Computed density and volume per atom of crystals of space group Amm2 that contain nitrogen

We calculated the density and volume per atom of 9 crystals of space group Amm2 that contain nitrogen with PBEsol, using the unnamed plane-wave code, and collected the results in the table below.

| crystal | density (g/cm³) | volume per atom (Å³) |
|---|---|---|
| Cr2MoCN2 | 7.72 | 8.61 |
| Sc3AlN4 | 3.31 | 13.65 |
| ScAl3N4 | 3.20 | 11.79 |
| Al2In2As3N | 5.03 | 21.55 |
| ZrW2MoN2 | 12.44 | 12.97 |
| ZrV3CN3 | 6.53 | 9.48 |
| ZrNb3CN3 | 8.00 | 11.01 |
| Al3InN4 | 4.49 | 11.64 |
| Hf2TiMoN2 | 10.87 | 13.46 |

- The largest volume per atom in the table belongs to Al2In2As3N (21.55 Å³), and the smallest to Cr2MoCN2 (8.61 Å³).
- In this table there is no clear relation between the volume per atom and the density.
- The relation used here is simple: density is mean atomic mass divided by volume per atom, and with u and Å³ the conversion to g/cm³ is a factor of 1.6605.
- A good pair to compare is Sc3AlN4 and Hf2TiMoN2. Their volumes per atom are close, at 13.65 Å³ and 13.46 Å³, while their densities are well apart, at 3.31 g/cm³ and 10.87 g/cm³.
- Among the 3 crystals that contain carbon, the mean volume per atom comes to 9.70 Å³. The other crystals reach a mean of 14.18 Å³.

Whether all of these crystals can be made is not something these calculations show, and a few exist only on paper.